Covered here: 10 crystals that contain aluminium, each with its density, mean nearest-neighbour distance and band gap as calculated by LDA in VASP 6.6.1. With LDA, volumes tend to come out slightly too small and densities slightly too high.

```
crystal      structure  density (g/cm³)  mean nearest-neighbour distance (Å)  band gap (eV)
Al8CuAg6Pt        Pmmm            7.675                               2.7237           0.00
Al5W            P6_322            5.925                               2.7215           0.00
Al3In3Sb5P        P3m1            4.974                               2.6473           0.00
AlInP2           P-4m2            3.790                               2.4057           1.46
Al3In3Sb2N4       P3m1            5.763                               2.2014           0.00
Sc3AlN4          Pm-3m            4.364                               2.1801           0.18
Sc2AlGa3N6        C2/m            5.894                               2.0747           2.00
Al2InAsN2        I-4m2            4.919                               2.0619           0.00
ScAlGaN3          Imm2            5.354                               2.0531           1.53
La2ScAlO6          R-3            6.372                               2.0081           4.38
```

Crystals that contain scandium, 4 in all, reach a mean band gap of 2.02 eV. The remaining ones come to 0.24 eV. Crystals with a larger band gap mostly have a smaller mean nearest-neighbour distance, though there are exceptions. AlInP2 and Al2InAsN2 run against this tendency: AlInP2 has the larger band gap of the two (1.46 eV against 0.00 eV), yet its mean nearest-neighbour distance is larger (2.4057 Å against 2.0619 Å).